### Numerical results for crystals that contain oxygen: band gaps

Calculations with AM05 in Quantum ESPRESSO gave the band gaps of 15 crystals that contain oxygen, which the table reports. All calculations start from structures relaxed earlier with PBEsol. Unlike the other columns, the mean atomic mass comes directly from the formula.

```
crystal        structure  band gap (eV)  mean atomic mass (u)
AlHO2               Pnma          5.936                    15
SiO2            P4_12_12          5.693                    20
TiSiO4              P2_1          4.155                    23
TiO2                C2/m          2.837                    27
ZrTiO4              P2/c          2.802                    34
Sr3Ti2O7          I4/mmm          1.936                    39
HfMoO5              I4mm          0.944                    51
SnO2              rutile          0.859                    50
LaSeO               Cmce          0.425                    78
Sr2FeBiO6          Fm-3m          0.000                    54
MoO2            P4_2/mnm          0.000                    43
ZnCdO2              P3m1          0.000                    52
LuAlO3            I4/mcm          0.000                    50
ZrPb2O              Cmmm          0.000                   130
Ba4TiRuSn2O12     I4/mmm          0.000                    56
```

Ordering the crystals by mean atomic mass shows that the band gap is generally smaller where the mean atomic mass is higher. Compared with MoO2, LaSeO has a higher mean atomic mass (78 u against 43 u) but a band gap that is larger (0.425 eV against 0.000 eV). This pair runs against the tendency.